Calculated mean nearest-neighbour distance and density of crystals that contain bismuth

Calculations with GFN1-xTB in tblite 0.8.0 give the mean nearest-neighbour distance and density for the 12 crystals that contain bismuth in the table below. The mean atomic mass is fixed by the composition, so it is given here without any calculation.

```json
[
  {"crystal": "Ga2In2BiAs3 (P3m1)", "mean atomic mass (u)": 100.4, "mean nearest-neighbour distance (Å)": 2.605, "density (g/cm³)": 5.87},
  {"crystal": "In4BiAsP2 (P1)", "mean atomic mass (u)": 100.6, "mean nearest-neighbour distance (Å)": 2.654, "density (g/cm³)": 5.52},
  {"crystal": "Ga4BiAs3 (P-4m2)", "mean atomic mass (u)": 89.1, "mean nearest-neighbour distance (Å)": 2.582, "density (g/cm³)": 5.45},
  {"crystal": "In12Bi2SbAs3P6 (P1)", "mean atomic mass (u)": 97.0, "mean nearest-neighbour distance (Å)": 2.638, "density (g/cm³)": 5.42},
  {"crystal": "Ga6In2BiAs6P (Imm2)", "mean atomic mass (u)": 83.6, "mean nearest-neighbour distance (Å)": 2.515, "density (g/cm³)": 5.40},
  {"crystal": "B4BiP3 (Amm2)", "mean atomic mass (u)": 43.1, "mean nearest-neighbour distance (Å)": 2.021, "density (g/cm³)": 5.19},
  {"crystal": "Al4In2BiAs4P (P3m1)", "mean atomic mass (u)": 73.1, "mean nearest-neighbour distance (Å)": 2.480, "density (g/cm³)": 4.89},
  {"crystal": "Al3Ga2BiAs4 (R3m)", "mean atomic mass (u)": 72.9, "mean nearest-neighbour distance (Å)": 2.507, "density (g/cm³)": 4.82},
  {"crystal": "Al3Ga3BiAs5 (P3m1)", "mean atomic mass (u)": 72.8, "mean nearest-neighbour distance (Å)": 2.490, "density (g/cm³)": 4.82},
  {"crystal": "AlGa2BiP4 (Pm)", "mean atomic mass (u)": 62.4, "mean nearest-neighbour distance (Å)": 2.436, "density (g/cm³)": 4.52},
  {"crystal": "Al6GaBiAs6 (R3m)", "mean atomic mass (u)": 63.6, "mean nearest-neighbour distance (Å)": 2.460, "density (g/cm³)": 4.42},
  {"crystal": "Al4BiP3 (Amm2)", "mean atomic mass (u)": 51.2, "mean nearest-neighbour distance (Å)": 2.488, "density (g/cm³)": 3.42}
]
```

The density is highest for Ga2In2BiAs3, at 5.87 g/cm³, and lowest for Al4BiP3, at 3.42 g/cm³. If we compare two crystals, the one with the higher density will in most cases also have the higher mean atomic mass. One exception: B4BiP3 has a higher density than Al6GaBiAs6 (5.19 g/cm³ against 4.42 g/cm³), while its mean atomic mass is lower (43.1 u against 63.6 u). Although the atoms of Al6GaBiAs6 are heavier, it is the less dense of the two. The reason is that they take up more room: 23.89 Å³ per atom against 13.81 Å³ for B4BiP3. Averaged over the 6 crystals that contain aluminium, the density is 4.48 g/cm³, compared with 5.47 g/cm³ for the remaining crystals. Keep in mind that such calculations cannot show whether every one of these crystals can be made, and some are known only on paper.